**Maximum zone-centre phonon frequency without LO shift and lattice parameter a of crystals of space group P-6m2**

This memo covers 8 crystals of space group P-6m2. Their maximum zone-centre phonon frequency without LO shift and lattice parameter a come from vdW-DF-cx calculations run in SIESTA and are given in the table that follows. The mean atomic mass is listed for reference only. It is taken from the formula and was not calculated.

```
crystal   max. phonon at Γ, no LO shift (cm⁻¹)   a (Å)  mean atomic mass (u)
GaInSe2                                  295.8  3.9165                  85.6
AlAsPN                                   461.9  3.8404                  36.7
GaInS2                                   340.8  3.7394                  62.2
VInP2Br2                                 432.9  3.6749                  64.6
GaBSbN                                   892.7  3.5368                  54.1
Ni2PI                                    309.1  3.5198                  68.8
MgCuO2                                   518.2  3.5056                  30.0
WMoSe4                                   346.4  3.3057                  99.3
```

Of the crystals listed, GaBSbN has the highest maximum zone-centre phonon frequency without LO shift (892.7 cm⁻¹) and GaInSe2 has the lowest maximum zone-centre phonon frequency without LO shift (295.8 cm⁻¹). The table shows an inverse tendency between maximum zone-centre phonon frequency without LO shift and mean atomic mass. A higher maximum zone-centre phonon frequency without LO shift mostly comes with a lower mean atomic mass. When WMoSe4 and Ni2PI are compared, the tendency is reversed: WMoSe4 has the higher maximum zone-centre phonon frequency without LO shift, 346.4 cm⁻¹ against 309.1 cm⁻¹, yet its mean atomic mass is higher, 99.3 u against 68.8 u. GaInS2 and WMoSe4 have nearly the same maximum zone-centre phonon frequency without LO shift (340.8 cm⁻¹ and 346.4 cm⁻¹), but clearly different mean atomic mass: 62.2 u against 99.3 u. These results do not establish that each crystal can be made. Some of them exist only as calculated structures.